Films with (100) faces: calculated density of states near the Fermi level and work function

For 18 films with (100) faces, the density of states near the Fermi level and work function were calculated with PBEsol using VASP, and the results are collected in the table. Structural relaxation had been carried out earlier with PBE, and the relaxed structures were used as given.

\begin{tabular}{lrrrr}
\hline
crystal & crystal structure & film & DOS within 0.2 eV of the Fermi level (states/eV per atom) & work function (eV) \\
\hline
Ag3Sn(100) & Pmmn & 9.8 Å & 0.278 & 4.480 \\
VO2(100) & – & 9 Å, O at the surface & 0.416 & 5.792 \\
LaIr2Si2(100) & I4/mmm & 8.3 Å & 0.438 & 4.109 \\
PdSn2Pb2(100) & P2/c & 18.1 Å & 0.447 & 3.932 \\
NiSi(100) & Pnma & 13.0 Å & 0.453 & 4.922 \\
Li2Mg(100) & Cmcm & 9.8 Å & 0.546 & 3.542 \\
CoAuGe2(100) & Pmn2\_1 & 7.3 Å & 0.549 & 4.580 \\
MoSiGe(100) & I4mm & 9.8 Å & 0.567 & 4.753 \\
NiGe(100) & Pnma & 8.1 Å & 0.572 & 4.681 \\
TiSi(100) & Pnma & 9.8 Å & 0.594 & 3.030 \\
LaAl3Au(100) & I4mm & 6.6 Å & 0.597 & 3.962 \\
CaN2(100) & I4/mmm & 5.4 Å & 0.618 & 2.639 \\
ZrNiGe2(100) & Pmn2\_1 & 3.9 Å & 0.638 & 4.536 \\
FeCoPd(100) & I4mm & 5.8 Å & 0.853 & 4.692 \\
NiMo(100) & P4/nmm & 11.0 Å & 0.989 & 4.168 \\
Nb3Ga2(100) & P4/mbm & 3.5 Å & 1.026 & 4.299 \\
Ti2CoNiSi2(100) & Pmn2\_1 & 7.3 Å & 1.097 & 4.521 \\
TiNbSi2(100) & Immm & 3.6 Å & 1.154 & 3.682 \\
\hline
\end{tabular}

The work function did not follow the density of states near the Fermi level in any clear way across these crystals. Of the crystals in the table, TiNbSi2(100) had the highest density of states near the Fermi level, at 1.154 states/eV per atom, and Ag3Sn(100) the lowest density of states near the Fermi level, at 0.278 states/eV per atom.